**Results for crystals that contain potassium: mean nearest-neighbour distance, band gap and density**

Listed below are 9 crystals that contain potassium together with their mean nearest-neighbour distance, band gap and density. These values were obtained from PW91 calculations in VASP. It should be kept in mind that the mean atomic mass follows from the composition and was not calculated.

```
crystal,structure,mean nearest-neighbour distance (Å),band gap (eV),mean atomic mass (u),density (g/cm³)
K2TaNbO6,Imm2,2.118,1.98,44.80,5.57
KTaO3,Amm2,2.173,2.11,53.61,6.80
K2NbSbO6,P4/mmm,2.174,0.33,38.89,4.97
KLaHf2O6,Amm2,2.192,3.52,63.10,7.43
K2PdO2,Immm,2.298,1.25,43.32,4.04
KLiO,half-Heusler,2.534,2.36,20.68,2.06
KIn2AgSe4,I-4,2.708,0.54,86.56,4.47
K2YAuCl6,Fm-3m,2.866,2.06,57.68,3.13
KYS2,R-3m,2.878,2.34,48.03,3.05
```

A tendency is apparent: where the mean nearest-neighbour distance is larger, the density is usually lower. This does not hold for KLaHf2O6 and K2TaNbO6. The mean nearest-neighbour distance is 2.192 Å for KLaHf2O6 and 2.118 Å for K2TaNbO6, whereas the density is 7.43 g/cm³ for KLaHf2O6 and 5.57 g/cm³ for K2TaNbO6, so that the density of KLaHf2O6 is higher. For K2NbSbO6 and KLaHf2O6, the mean nearest-neighbour distance differs only slightly (2.174 Å against 2.192 Å), whereas the density differs markedly (4.97 g/cm³ against 7.43 g/cm³). The mean nearest-neighbour distance ranges from 2.118 Å for K2TaNbO6 to 2.878 Å for KYS2.

Calculations with PW91 usually overestimate the volume slightly, and the density is accordingly slightly underestimated.